Using PBE0@PBE in GPAW 26.7.0, we computed the maximum atomic spin moment and gap between filled and empty levels of 11 point defects in crystals that contain nitrogen. The table summarizes these results. All structures had been relaxed with PBEsol before these calculations.

```json
[
  {"crystal": "GaN", "crystal structure": "wurtzite", "defect": "Ga vacancy, cell of 35 atoms", "max. spin moment of an atom (μB)": 0.23, "gap between filled and empty levels (eV)": 1.00},
  {"crystal": "GaAlN2", "crystal structure": "Cm", "defect": "Ga vacancy (site 1 of 3), cell of 35 atoms", "max. spin moment of an atom (μB)": 0.23, "gap between filled and empty levels (eV)": 1.21},
  {"crystal": "BN", "crystal structure": "–", "defect": "N vacancy, sheet, cell of 31 atoms", "max. spin moment of an atom (μB)": 0.04, "gap between filled and empty levels (eV)": 1.74},
  {"crystal": "Al2B3N5", "crystal structure": "C2", "defect": "N vacancy (site 2 of 3), cell of 29 atoms", "max. spin moment of an atom (μB)": 0.08, "gap between filled and empty levels (eV)": 1.86},
  {"crystal": "Hf2SN2", "crystal structure": "Immm", "defect": "N interstitial, cell of 26 atoms", "max. spin moment of an atom (μB)": 0.18, "gap between filled and empty levels (eV)": 1.99},
  {"crystal": "Sn3N4", "crystal structure": "P6_3/m", "defect": "6.25% C", "max. spin moment of an atom (μB)": 0.24, "gap between filled and empty levels (eV)": 2.04},
  {"crystal": "Ge3N4", "crystal structure": "I-43d", "defect": "N interstitial, cell of 29 atoms", "max. spin moment of an atom (μB)": 0.17, "gap between filled and empty levels (eV)": 2.10},
  {"crystal": "LaBN2", "crystal structure": "P-1", "defect": "C-doped, cell of 24 atoms", "max. spin moment of an atom (μB)": 0.20, "gap between filled and empty levels (eV)": 2.32},
  {"crystal": "Si3N4", "crystal structure": "P6_3/m", "defect": "C-doped, cell of 28 atoms", "max. spin moment of an atom (μB)": 0.23, "gap between filled and empty levels (eV)": 2.38},
  {"crystal": "Sr2CN2Cl2", "crystal structure": "C2/m", "defect": "25% S", "max. spin moment of an atom (μB)": 0.13, "gap between filled and empty levels (eV)": 2.77},
  {"crystal": "Si5GeN8", "crystal structure": "I-4", "defect": "C-doped, cell of 28 atoms", "max. spin moment of an atom (μB)": 0.23, "gap between filled and empty levels (eV)": 2.98}
]
```

Sn3N4 with 6.25% C has the largest maximum atomic spin moment in the table, at 0.24 μB. The N vacancy in BN has the smallest, at 0.04 μB. Knowing the gap between filled and empty levels of a crystal here does not indicate its maximum atomic spin moment in any clear way. The mean maximum atomic spin moment is 0.11 μB over the 3 crystals that contain boron. It is 0.21 μB over the remaining crystals.